For 10 crystals of three elements, the table gives the maximum atomic spin moment and band gap on the k-point mesh as obtained from r2SCAN calculations carried out with VASP 6.6.1. These calculations start from structures relaxed with PBE+U, not with the method used for the properties themselves. A gap below 0.1 eV counts as zero.

| crystal | max. spin moment of an atom (μB) | gap on the k-point mesh (eV) |
|---|---|---|
| Cs2NiF4 (I4/mmm) | 1.74 | 3.0 |
| Fe2Ge2O7 (C2/m) | 4.13 | 1.8 |
| Cs6Cr2O7 (P2_1/c) | 1.80 | 1.6 |
| CaFe3O4 (R-3c) | 3.61 | 0.9 |
| SrV2F10 (C2) | 0.96 | 0.9 |
| V4InO10 (C2/m) | 0.44 | 0.0 |
| Cr2Co3O8 (Cmce) | 2.52 | 0.0 |
| NaMn5O8 (Pmna) | 4.39 | 0.0 |
| CrPb2O4 (I4_1/acd) | 2.40 | 0.0 |
| V2AgO4 (Pmma) | 1.74 | 0.0 |

Of the crystals listed, NaMn5O8 has the largest maximum atomic spin moment, 4.39 μB, and V4InO10 the smallest, 0.44 μB. If the crystals are sorted by band gap on the k-point mesh, their maximum atomic spin moment shows no clear pattern. Among the entries, 3 crystals contain vanadium. Their maximum atomic spin moment averages 1.05 μB, while the others average 2.94 μB.